## Calculated values of maximum atomic spin moment and maximum gap near the Fermi level, point defects in crystals that contain oxygen

The following 16 point defects in crystals that contain oxygen were calculated with r2SCAN in GPAW 26.7.0. The table gives their maximum atomic spin moment and maximum gap near the Fermi level.

| crystal | crystal structure | defect | max. spin moment of an atom (μB) | max. gap near the Fermi level (eV) |
|---|---|---|---|---|
| SiGe2SnO8 | P2 | Ge vacancy (site 2 of 2), cell of 23 atoms | 0.50 | 1.809 |
| Mg3ZnO4 | Pm-3m | Zn vacancy, cell of 31 atoms | 0.11 | 3.785 |
| MgZnO2 | P3m1 | Zn vacancy, cell of 35 atoms | 0.21 | 2.441 |
| ZrHf3O8 | P-42m | Hf vacancy (site 2 of 2), cell of 23 atoms | 0.49 | 2.669 |
| SiO2 | rutile | 6.25% H | 0.23 | 4.201 |
| TaInO4 | P2/c | 12.5% Zn | 0.09 | 4.163 |
| MgZnSnO4 | Imma | Mg-on-Sn antisite, cell of 28 atoms | 0.21 | 2.292 |
| TaNb3Al4O16 | Immm | Ge-doped, cell of 24 atoms | 0.38 | 1.216 |
| MgSiAs2O8 | Amm2 | As vacancy (site 1 of 2), cell of 23 atoms | 0.63 | 1.405 |
| HfWO5 | Cc | Nb-doped, cell of 28 atoms | 0.44 | 2.156 |
| K2CaC2O6 | R-3m | 25% Al | 0.20 | 4.231 |
| Fe2Se3O9 | P6_3/m | O interstitial, cell of 29 atoms | 4.08 | 1.214 |
| TiVO3 | R3c | 25% Pb | 2.32 | 0.305 |
| SiSn6O8 | F-43m | 16.7% Bi | 0.26 | 0.283 |
| Al2O3 | R-3c | Mn-doped, cell of 40 atoms | 3.63 | 2.087 |
| MgCr2O4 | spinel | Cr-on-Mg antisite, cell of 28 atoms | 3.37 | 0.628 |

Ranked by maximum atomic spin moment, the crystals largely fall in the reverse order in maximum gap near the Fermi level, but the match is not exact. The tendency does not hold for Mn-doped Al2O3 and SiSn6O8 with 16.7% Bi. Although Mn-doped Al2O3 has a larger maximum atomic spin moment (3.63 μB against 0.26 μB), its maximum gap near the Fermi level is larger (2.087 eV against 0.283 eV). K2CaC2O6 with 25% Al shows the largest maximum gap near the Fermi level in the table (4.231 eV). The smallest maximum gap near the Fermi level belongs to SiSn6O8 with 16.7% Bi (0.283 eV).